For 8 crystals of space group I4/m, VASP calculations at the optB88-vdW level give the minimum direct gaps shown below. All crystal structures had first been relaxed with PBEsol. The mean atomic mass is derived from the formula alone. Calculations of this kind leave open whether all these crystals can be made. Some of them exist only on paper.

\begin{tabular}{lrr}
\hline
crystal & mean atomic mass (u) & minimum direct gap (eV) \\
\hline
Ca2ZrSnO6 & 38.61 & 4.38 \\
Sr2ZrTiO6 & 41.03 & 2.76 \\
B2Te5 & 94.23 & 0.94 \\
Sr2HfTiO6 & 49.76 & 2.81 \\
Ga2Te5 & 111.06 & 0.71 \\
In2Te5 & 123.95 & 0.79 \\
Sr2ZrSnO6 & 48.12 & 4.23 \\
Sr2TiSnO6 & 43.78 & 3.08 \\
\hline
\end{tabular}

The minimum direct gap is mostly smaller where the mean atomic mass is higher. Against this tendency, the mean atomic mass of Sr2ZrSnO6 exceeds that of Sr2ZrTiO6 (48.12 u against 41.03 u), while its minimum direct gap is larger: 4.23 eV against 2.76 eV. Averaged over the 3 crystals that contain tellurium, the minimum direct gap is 0.81 eV. Over the remaining crystals it is 3.45 eV.